# Crystals of space group C222 and their calculated Young's modulus and transverse speed of sound

We computed the Young's modulus and transverse speed of sound of 9 crystals of space group C222 with SevenNet-l3i5 in SevenNet 0.13.0. The values are listed below.

| crystal | Young's modulus (GPa) | transverse speed of sound (km/s) |
|---|---|---|
| Hf2CoNi3Si4 | 148.5 | 2.50 |
| CoCuSn8 | 27.6 | 1.14 |
| Ti2NbVGe8 | 149.4 | 2.86 |
| Ti3NbO8 | 97.9 | 2.91 |
| Ti3WO8 | 95.0 | 2.58 |
| Ta2NbSi6 | 214.8 | 3.25 |
| Zr2CoNi3Si4 | 156.1 | 3.00 |
| Ta3Si2Ge4 | 197.7 | 2.73 |
| GaInSb2 | 43.7 | 1.55 |

Of all entries, Ta2NbSi6 shows the highest Young's modulus, at 214.8 GPa, while CoCuSn8 shows the lowest Young's modulus, at 27.6 GPa. In most cases, a higher Young's modulus goes together with a higher transverse speed of sound.

The trend does not hold for Ta3Si2Ge4 and Ti3NbO8. Although Ta3Si2Ge4 has the higher Young's modulus of the two (197.7 GPa against 97.9 GPa), its transverse speed of sound is lower than that of Ti3NbO8 (2.73 km/s against 2.91 km/s). Averaged over the 4 crystals that contain silicon, the Young's modulus is 179.3 GPa. For the others, the mean is 82.7 GPa.